Crystals of three elements compared by density, mean nearest-neighbour distance and formation energy

This table covers 14 crystals of three elements and gives density, mean nearest-neighbour distance and formation energy for each. The values come from PET-MAD-S 1.6 calculations run in UPET.

```
crystal            density (g/cm³)  mean nearest-neighbour distance (Å)  formation energy (eV/atom)
LiNbSe3 (C2/c)                 5.1                               2.5709                      −0.903
SrCd2Sb2 (P-3m1)               6.0                               2.9837                      −0.654
BaSrGa8 (C2/m)                 6.0                               2.7498                      −0.506
LaTlHg2 (Heusler)             11.8                               3.2361                      −0.448
GaInTe2 (I4/mcm)               5.9                               2.8375                      −0.372
NaMgAs (P4/nmm)                3.0                               2.7695                      −0.798
AuB3P3 (Pm)                    4.6                               1.8470                       0.117
Zn3Te2Se (C222)                5.5                               2.5394                      −0.671
ZrMo2N3 (P-6m2)                8.5                               2.1763                      −0.797
Si2GeC3 (P6_3mc)               4.2                               1.8974                      −0.099
ZrTiSi4 (P2/c)                 4.5                               2.5580                      −0.503
TiGe2N4 (R3m)                  5.8                               1.9338                      −0.531
ZrPbH3 (Cmcm)                  7.5                               1.9768                      −0.164
TiWN2 (P-6m2)                 10.9                               2.1349                      −1.039
```

No crystal in the table exceeds LaTlHg2 in density, at 11.8 g/cm³. None falls below NaMgAs, at 3.0 g/cm³. Density and mean nearest-neighbour distance show no clear relation in this table. Of the crystals, 3 contain nitrogen. Their mean density is 8.4 g/cm³, against 5.8 g/cm³ for the others.